## Calculated band gap, ionisation energy and electron affinity for films with (100) faces

The table below covers 13 films with (100) faces and gives the band gap, ionisation energy and electron affinity of each. revTPSS calculations in VASP supply every value. We take the crystal structures from relaxations carried out with PBE.

```
crystal          crystal structure                     film  band gap (eV)  ionisation energy (eV)  electron affinity (eV)
ZrO2(100)                 P4_2/nmc                    5.4 Å          2.798                    4.91                    2.12
MgZnO2(100)                   Pmmn                    7.6 Å          0.557                    4.79                    4.23
CsAuBr3(100)                I4/mmm                   11.9 Å          1.002                    6.23                    5.23
SiO2(100)                 P4_12_12                   12.7 Å          2.493                    7.28                    4.79
AlBiO3(100)                   C2/m                   11.8 Å          2.522                    5.91                    3.39
Al5AsP4(100)                   I-4                   17.6 Å          0.609                    5.18                    4.57
GeSnO4(100)                   Cmmm                   13.1 Å          0.791                    8.03                    7.24
BaSrZrHfO6(100)                I-4                   11.7 Å          3.739                    5.76                    2.02
GeSe2(100)                    Fdd2                    6.9 Å          1.246                    5.42                    4.18
AlGa2Sb2As(100)               Imm2                    8.6 Å          0.550                    4.73                    4.18
ZrTiO4(100)                   P2_1                    9.9 Å          2.682                    7.28                    4.59
AlInSbN3(100)                    –  10 Å, Sb at the surface          1.868                    5.07                    3.20
HfGeO4(100)                   Cmmm                    9.8 Å          0.681                    7.70                    7.02
```

Crystals with a higher ionisation energy mostly have a larger electron affinity as well. Compare BaSrZrHfO6(100) with MgZnO2(100): BaSrZrHfO6(100) has a higher ionisation energy (5.76 eV against 4.79 eV), and still its electron affinity is smaller (2.02 eV against 4.23 eV).